# Crystals of space group Cmcm that contain sulfur: lattice parameters b

Here are 6 crystals of space group Cmcm that contain sulfur. Their lattice parameters b were calculated with PBE+D3(BJ) in GPAW. The mean atomic mass is not a computed result, it follows from the formula.

```
crystal     b (Å)  mean atomic mass (u)
Nb2NiS5   11.8759                  50.6
WMo3S8    10.9120                  60.7
LiBiSCl2  12.1908                  63.8
Ta2NiS5   11.9776                  72.6
CuBiSCl2  12.5431                  75.1
AgBiSCl2  13.6716                  84.0
```

AgBiSCl2 tops the table in lattice parameter b with 13.6716 Å, while WMo3S8 sits at the bottom with 10.9120 Å. Where the mean atomic mass is higher, the lattice parameter b is mostly larger as well.

Compare WMo3S8 and Nb2NiS5: the mean atomic mass of WMo3S8 is higher (60.7 u against 50.6 u), while its lattice parameter b is smaller (10.9120 Å against 11.8759 Å). The lattice parameter b averages 12.8018 Å over the 3 crystals that contain chlorine and 11.5885 Å over the rest.